## Minimum optical phonon frequency and mean nearest-neighbour distance in crystals of space group R3m

This table holds minimum optical phonon frequency and mean nearest-neighbour distance of 10 crystals of space group R3m. Each value is a GFN1-xTB result from tblite.

```
crystal      min. optical phonon at Γ (cm⁻¹)  mean nearest-neighbour distance (Å)
SiGe3                                     57                                 2.48
Si2GeSn                                   42                                 2.47
Ga3AlAs4                                  39                                 2.47
Al2Ga2SbAs3                               25                                 2.46
Ga2AsP                                    59                                 2.45
Al5As4P                                   39                                 2.40
Ga5As4N                                   35                                 2.35
Al2Ga3As4N                                34                                 2.32
Si3Ge3SnC                                 46                                 2.21
GaB4P2N3                                 107                                 1.68
```

Across these crystals, minimum optical phonon frequency does not follow mean nearest-neighbour distance in any clear way. GaB4P2N3 has the highest minimum optical phonon frequency in the table, 107 cm⁻¹. Al2Ga2SbAs3 has the lowest, 25 cm⁻¹. Averaged over the 3 crystals that contain phosphorus, the minimum optical phonon frequency comes to 68 cm⁻¹. Over the others it comes to 40 cm⁻¹.